**A table of crystals of space group Fmm2 with their minimum direct gap, density and volume per atom**

The table below lists the minimum direct gap, density and volume per atom of 14 crystals of space group Fmm2, as calculated with PBEsol in GPAW.

\begin{tabular}{lrrr}
\hline
crystal & minimum direct gap (eV) & density (g/cm³) & volume per atom (Å³) \\
\hline
Ga2Tl2Te3Se & 0.2 & 7.380 & 28.41 \\
Li2Ga2Te3Se & 0.3 & 4.657 & 27.42 \\
Na2Ga2Te3Se & 0.5 & 5.072 & 26.43 \\
Rb2Ti2Ag2PN3 & 0.6 & 4.531 & 20.36 \\
Al2Ga2SbAs3 & 0.7 & 4.601 & 24.36 \\
CdCu2SiSe2S2 & 0.7 & 5.001 & 20.32 \\
Na3As2PBr2 & 0.9 & 2.992 & 28.42 \\
Rb2Ti2Cu2PN3 & 1.0 & 4.238 & 18.29 \\
Cs2Tl2Br3Cl3 & 1.1 & 4.734 & 35.80 \\
Na3As2PI2 & 1.1 & 3.281 & 31.86 \\
Mg2Zn2Te3Se & 1.5 & 4.622 & 28.79 \\
Cs2In2Br3Cl3 & 1.5 & 4.069 & 34.35 \\
Cs2Ga2Br3Cl3 & 1.5 & 4.163 & 29.97 \\
Si3SnO8 & 3.5 & 2.264 & 20.23 \\
\hline
\end{tabular}

The density and the minimum direct gap tend to move in opposite directions: where the density is higher, the minimum direct gap is mostly smaller. The tendency does not hold in every case. Compare Mg2Zn2Te3Se and Na3As2PBr2: the former has the higher density (4.622 g/cm³ against 2.992 g/cm³), but its minimum direct gap is larger (1.5 eV against 0.9 eV). Cs2Tl2Br3Cl3 and Rb2Ti2Ag2PN3 provide another counterexample. With 4.734 g/cm³ against 4.531 g/cm³, Cs2Tl2Br3Cl3 has the higher density of the two, but its minimum direct gap, 1.1 eV, is larger than the value of 0.6 eV for Rb2Ti2Ag2PN3. The minimum direct gap is largest for Si3SnO8, which reaches 3.5 eV, and smallest for Ga2Tl2Te3Se, which has 0.2 eV.